### Point defects in crystals that contain cadmium compared by substitution energy and distance to the site's neighbours

Below are the substitution energy and distance to the site's neighbours of 7 point defects in crystals that contain cadmium. All values come from PET-MAD-S 1.6+D3(BJ) calculations run in UPET.

| crystal | crystal structure | defect | substitution energy (eV) | mean distance to neighbours (Å) |
|---|---|---|---|---|
| Cd6Se5S | P3m1 | Te-doped, cell of 36 atoms | 0.533 | 2.775 |
| Al2CdSe4 | I-4 | Ga-doped, cell of 35 atoms | 0.775 | 2.413 |
| Zn3Cd3TeS5 | P3m1 | Ga-doped, cell of 36 atoms | 1.129 | 2.377 |
| CsCd4As3 | P4/mmm | Ba-doped, cell of 32 atoms | -1.084 | 4.068 |
| Cd2SeS | P3m1 | Zn-doped, cell of 32 atoms | -0.274 | 2.429 |
| MgCd4Te2Se3 | Cm | Ga-doped, cell of 30 atoms | 0.664 | 2.514 |
| CdCu2SnSe4 | I-42m | As-doped, cell of 32 atoms | 1.074 | 2.450 |

As a rule of thumb for this table, the higher the substitution energy, the smaller the distance to the site's neighbours, although the trend is not strict. For Ga-doped MgCd4Te2Se3 against Zn-doped Cd2SeS it works the other way: the higher substitution energy belongs to Ga-doped MgCd4Te2Se3 (0.664 eV against -0.274 eV), but the distance to the site's neighbours of Ga-doped MgCd4Te2Se3 is larger (2.514 Å against 2.429 Å). For the distance to the site's neighbours, the range runs from 2.377 Å for Ga-doped Zn3Cd3TeS5 up to 4.068 Å for Ba-doped CsCd4As3.

For the defects, we take the neutral charge state and measure energies against the pure elements as the source and sink of atoms.